**Results for crystals that contain tungsten: formation energy, mean nearest-neighbour distance, elastic constant C12 and elastic constant C13**

The table below lists the formation energy, mean nearest-neighbour distance, elastic constant C12 and elastic constant C13 of 8 crystals that contain tungsten. All values were calculated with PET-MAD-S 1.6+D3(BJ) in UPET 0.3.1.

\begin{tabular}{lrrrrr}
\hline
crystal & structure & formation energy (eV/atom) & mean nearest-neighbour distance (Å) & C12 (GPa) & C13 (GPa) \\
\hline
WSe2 & P6\_3/mmc & -0.627 & 2.5287 & 39 & 4.34 \\
WSeS & P-3m1 & -0.812 & 2.4499 & 52 & 6.80 \\
W2Mo2TeSe7 & P3m1 & -0.624 & 2.5438 & 30 & 7.46 \\
WMoTe4 & P-6m2 & -0.200 & 2.7227 & 26 & 9.50 \\
WTeSe & P-6m2 & -0.330 & 2.6286 & 31 & 10.12 \\
WS2 & P6\_3/mmc & -1.011 & 2.4080 & 72 & 11.78 \\
WMoSe2S2 & P-6m2 & -0.871 & 2.4646 & 61 & 12.05 \\
WAsBr & P6\_3mc & -0.176 & 2.5564 & 51 & 17.16 \\
\hline
\end{tabular}

As a rule, where the elastic constant C12 is higher, the mean nearest-neighbour distance is smaller. The tendency does not hold for WTeSe compared with W2Mo2TeSe7. With 31 GPa its elastic constant C12 is higher than the 30 GPa of W2Mo2TeSe7, while its mean nearest-neighbour distance of 2.6286 Å is larger than 2.5438 Å.

Of all crystals in the table, WS2 has the highest elastic constant C12, at 72 GPa, and WMoTe4 the lowest, at 26 GPa. Averaged over the 3 crystals that contain sulfur, the elastic constant C12 is 62 GPa, and over the remaining ones it is 35 GPa.